# Crystals with the fluorite structure: density and lattice parameter a

Below are density and lattice parameter a of 17 crystals with the fluorite structure. None of the values is measured. They were computed in VASP 6.6.1 with PBE. The formula determines the mean atomic mass. No calculation was involved.

```
crystal	mean atomic mass (u)	density (g/cm³)	a (Å)
WBi2	200.6	12.22	6.89
SmW2	172.7	12.64	6.48
YTl2	165.9	8.49	7.30
PtTe2	150.1	9.64	6.77
IrSn2	143.2	10.70	6.44
CaRe2	137.5	11.26	6.24
ReBr2	115.3	9.17	6.31
CsNb2	106.2	7.50	6.56
MnCd2	93.3	6.79	6.49
AlRh2	77.6	8.18	5.74
HfB2	66.7	8.27	5.44
SnP2	60.2	4.45	6.45
FeCo2	57.9	7.28	5.41
FeNi2	57.7	7.26	5.41
GaP2	43.9	3.96	6.04
ZrB2	37.6	4.55	5.48
TiB2	23.2	3.49	5.10
```

At the top of the lattice parameter a range is YTl2, with 7.30 Å. At the bottom is TiB2, with 5.10 Å. Sorting by lattice parameter a roughly sorts by mean atomic mass too. The crystals with a larger lattice parameter a mostly show a higher mean atomic mass.

CsNb2 goes against this trend. Its lattice parameter a is larger than that of IrSn2, 6.56 Å against 6.44 Å. Yet its mean atomic mass is lower, 106.2 u against 143.2 u. One more case is MnCd2 against CaRe2. For lattice parameter a, MnCd2 has 6.49 Å and CaRe2 has 6.24 Å. For mean atomic mass, MnCd2 has 93.3 u and CaRe2 has 137.5 u. MnCd2 thus combines the larger lattice parameter a with the lower mean atomic mass. PBE typically overestimates volumes a little. This makes densities slightly low.